Density and Young's modulus of crystals of two elements, a worked exercise

For this exercise we take 12 crystals of two elements and tabulate their density and Young's modulus. Every value was calculated with r2SCAN, using GPAW.

```
crystal     structure  density (g/cm³)  Young's modulus (GPa)
Zn2Ge    antifluorite            6.385                     59
PdS          P4_2/mmc            6.095                     60
MnAg3      Cu3Au type            9.152                     84
TiIn           P4/mmm            7.164                    159
GaP              R-3m            4.051                    136
KNa         CsCl type            0.940                      6
TaW              Imma           17.894                    240
GaP       zinc blende            4.066                    139
CsAu        CsCl type            6.963                     20
TaFe        CsCl type           13.575                    219
GaCo        CsCl type            9.212                    235
Cd6Mo           Fm-3m            8.556                     99
```

The density and the Young's modulus broadly rise together: the crystals with a higher density are, for the most part, those with a higher Young's modulus. Compare CsAu with GaP (R-3m). The density of CsAu is higher (6.963 g/cm³ against 4.051 g/cm³), while its Young's modulus is lower (20 GPa against 136 GPa). A further case runs against the trend. For MnAg3 the density is 9.152 g/cm³ and for GaP (zinc blende) it is 4.066 g/cm³, so MnAg3 has the higher density. Even so, the Young's modulus of MnAg3, 84 GPa, is lower than the 139 GPa of GaP (zinc blende). No crystal in the table exceeds the density of TaW, which is 17.894 g/cm³, and none falls below that of KNa, which is 0.940 g/cm³. Although MnAg3 and GaCo share practically the same density (9.152 g/cm³, 9.212 g/cm³), their Young's moduli of 84 GPa and 235 GPa are clearly apart.